Crystals that contain manganese: degree of spin polarisation near the Fermi level and maximum atomic spin moment

Calculated with LDA in SIESTA 5.4.2: degree of spin polarisation near the Fermi level and maximum atomic spin moment of 10 crystals that contain manganese. Before these calculations, all structures had been relaxed with PBEsol.

```
crystal             degree of spin polarisation (%)  max. spin moment of an atom (μB)
MnAu2 (I4/mmm)                                 4.05                               3.9
MnFePd3Pt3 (P2/m)                              2.63                               3.6
MnAl2Ni3 (P4/mmm)                             20.54                               3.4
Mn2PF (R-3m)                                  35.73                               3.3
MnNi6Pt (Pmm2)                                46.08                               3.2
Sr2Mn2O5 (P4/mmm)                             27.57                               3.1
Na2MnN2 (P-3m1)                               50.51                               2.5
CaMnFeAs2 (I-4m2)                             44.97                               2.1
Ca2MnNiO6 (P4/mmm)                            58.70                               2.0
MnCoGe2 (C2/m)                                29.08                               0.7
```

Mostly, the maximum atomic spin moment is smaller in crystals whose degree of spin polarisation near the Fermi level is higher. Against the trend, MnNi6Pt has a higher degree of spin polarisation near the Fermi level than MnCoGe2, 46.08 % against 29.08 %, and a maximum atomic spin moment that is larger, 3.2 μB against 0.7 μB. The same break shows for Mn2PF against Sr2Mn2O5. With the higher degree of spin polarisation near the Fermi level, 35.73 % against 27.57 %, Mn2PF still has a maximum atomic spin moment that is larger, 3.3 μB against 3.1 μB. Of all entries, MnAu2 shows the largest maximum atomic spin moment (3.9 μB) and MnCoGe2 the smallest (0.7 μB).